Table of density and volume per atom for crystals of two elements

Values of density and volume per atom for 12 crystals of two elements are given below. They were computed with GPAW using PBE. The mean atomic mass is not a calculated result. It follows from the chemical formula.

```
crystal	structure	density (g/cm³)	mean atomic mass (u)	volume per atom (Å³)
PdPt	I4_1/amd	16.252	150.8	15.403
AgAu3	Cu3Au type	16.087	174.7	18.032
Mo2C	Pbcn	9.038	68.0	12.488
TiAg	CsCl type	7.323	77.9	17.658
PdSi	rock salt	6.887	67.3	16.215
SiSn3	R3m	4.977	96.1	32.048
TiSi	Pnma	4.219	38.0	14.948
TiAl	Pmmm	3.702	37.4	16.786
Sr5Al9	R-3m	3.181	48.6	25.392
ScBe5	P6/mmm	2.385	15.0	10.446
Mg3Al5	Amm2	2.324	26.0	18.559
MgAl	Imma	2.198	25.6	19.373
```

Density ranges from 2.198 g/cm³ for MgAl to 16.252 g/cm³ for PdPt. The data show a general tendency for mean atomic mass to increase as density increases. One exception: density is 9.038 g/cm³ for Mo2C and 4.977 g/cm³ for SiSn3, while mean atomic mass is 68.0 u for Mo2C and 96.1 u for SiSn3, so the mean atomic mass of Mo2C is lower despite its higher density. The lower density of SiSn3 relative to Mo2C, despite heavier atoms, follows from its larger volume per atom (32.048 Å³ against 12.488 Å³). For the 4 entries that contain aluminium, the mean density is 2.851 g/cm³. It is 8.396 g/cm³ for all other entries.